Crystals that contain sulfur: effective hole mass and band gap

We calculate the effective hole mass and band gap of 6 crystals that contain sulfur with rSCAN, running VASP 6.6.1, and collect the results in this table. We take the crystal structures from relaxations carried out with rev-vdW-DF2. We derive the mean atomic mass from the chemical formula, not from the calculations.

```
crystal	structure	mean atomic mass (u)	hole mass (mₑ)	band gap (eV)
Pb2SeS	Amm2	131.36	0.22	1.058
Ge4Se3S	Pm	69.94	0.50	0.934
Ge2Sn2TeSe2S	Pm	87.54	0.28	0.640
Ge2Sn2TeSeS2	Pm	81.67	0.57	0.552
Ge2Sn2TeS3	Pm	75.81	0.60	0.477
Sn3SeS2	C2/m	83.20	0.12	0.330
```

Crystals with a larger effective hole mass mostly have a lower mean atomic mass. Pb2SeS and Sn3SeS2 run against this tendency: Pb2SeS has the larger effective hole mass (0.22 mₑ against 0.12 mₑ), yet its mean atomic mass is higher (131.36 u against 83.20 u). The 3 crystals that contain tellurium have a mean effective hole mass of 0.48 mₑ. The others average 0.28 mₑ.